**Table of formation energy and density for crystals that contain silicon**

For 12 crystals that contain silicon, the formation energy and density were calculated with PBE in VASP and are given in the table. The mean atomic mass is not a calculated result. It follows from the formula.

```json
[
  {"crystal": "Mg14SiPb", "structure": "Amm2", "formation energy (eV/atom)": 0.024, "mean atomic mass (u)": 35.97, "density (g/cm³)": 2.64},
  {"crystal": "HfSiGeS6", "structure": "P2", "formation energy (eV/atom)": -0.536, "mean atomic mass (u)": 52.40, "density (g/cm³)": 2.66},
  {"crystal": "Si3Ge4Sn", "structure": "Cc", "formation energy (eV/atom)": 0.080, "mean atomic mass (u)": 61.69, "density (g/cm³)": 4.33},
  {"crystal": "VSi2", "structure": "I4/mmm", "formation energy (eV/atom)": -0.417, "mean atomic mass (u)": 35.70, "density (g/cm³)": 4.62},
  {"crystal": "Co4CuSi7", "structure": "P-43m", "formation energy (eV/atom)": -0.354, "mean atomic mass (u)": 41.32, "density (g/cm³)": 5.29},
  {"crystal": "Co3WSi8", "structure": "Cmmm", "formation energy (eV/atom)": -0.218, "mean atomic mass (u)": 48.78, "density (g/cm³)": 5.86},
  {"crystal": "SiSn3O8", "structure": "Immm", "formation energy (eV/atom)": -1.798, "mean atomic mass (u)": 42.68, "density (g/cm³)": 6.20},
  {"crystal": "Nb5Si3", "structure": "I4/mcm", "formation energy (eV/atom)": -0.692, "mean atomic mass (u)": 68.60, "density (g/cm³)": 7.03},
  {"crystal": "Lu2Fe3Si5", "structure": "Ibam", "formation energy (eV/atom)": -0.680, "mean atomic mass (u)": 65.79, "density (g/cm³)": 7.60},
  {"crystal": "FeAuSi2", "structure": "Pmn2_1", "formation energy (eV/atom)": -0.099, "mean atomic mass (u)": 77.25, "density (g/cm³)": 8.93},
  {"crystal": "TaNbSi", "structure": "P3m1", "formation energy (eV/atom)": -0.041, "mean atomic mass (u)": 100.65, "density (g/cm³)": 9.43},
  {"crystal": "W2SiGe3", "structure": "Amm2", "formation energy (eV/atom)": -0.003, "mean atomic mass (u)": 102.28, "density (g/cm³)": 11.32}
]
```

The highest density in the table belongs to W2SiGe3 (11.32 g/cm³), the lowest to Mg14SiPb (2.64 g/cm³). Where the mean atomic mass is higher, the density is mostly higher too. HfSiGeS6 goes against this: its mean atomic mass is higher than that of Co4CuSi7 (52.40 u against 41.32 u), yet its density is lower (2.66 g/cm³ against 5.29 g/cm³). Density is mean atomic mass over volume per atom. For HfSiGeS6 the heavier atoms are outweighed by the larger volume per atom (32.648 Å³ against 12.960 Å³), so HfSiGeS6 is less dense than Co4CuSi7.